**Point defects in crystals that contain bismuth: calculated maximum shift of a host atom and maximum gap near the Fermi level**

For 8 point defects in crystals that contain bismuth, we calculated the maximum shift of a host atom and maximum gap near the Fermi level using r2SCAN+D4 as implemented in the unnamed code, and the results are collected here.

```
crystal	crystal structure	defect	max. shift of a host atom (Å)	max. gap near the Fermi level (eV)
SiBiTe3	–	Si-on-Bi antisite, sheet, cell of 30 atoms	0.26	0.884
Bi2Te3	–	Te vacancy (3-fold site), sheet, cell of 34 atoms	0.17	0.711
RbBiTe2	P6_3/mmc	Bi vacancy, cell of 31 atoms	0.03	1.230
Al2In2BiP3	Pm	Bi-on-In antisite (next to 1 Bi and 3 P), cell of 32 atoms	0.26	0.478
KBiS2	R-3m	Cu interstitial, cell of 29 atoms	0.24	1.611
BiSb3Te4S2	R3m	Bi-on-Te antisite (site 3 of 4), cell of 30 atoms	0.27	0.919
Ba2BiSbCl2O4	Amm2	Cl vacancy (21-fold site), cell of 29 atoms	0.04	2.448
Bi2SeO5	Aem2	O vacancy (site 4 of 6), cell of 31 atoms	0.49	2.037
```

The maximum shift of a host atom is largest for the O vacancy in Bi2SeO5 (0.49 Å) and smallest for the Bi vacancy in RbBiTe2 (0.03 Å). No clear trend links the maximum gap near the Fermi level to the maximum shift of a host atom within this table.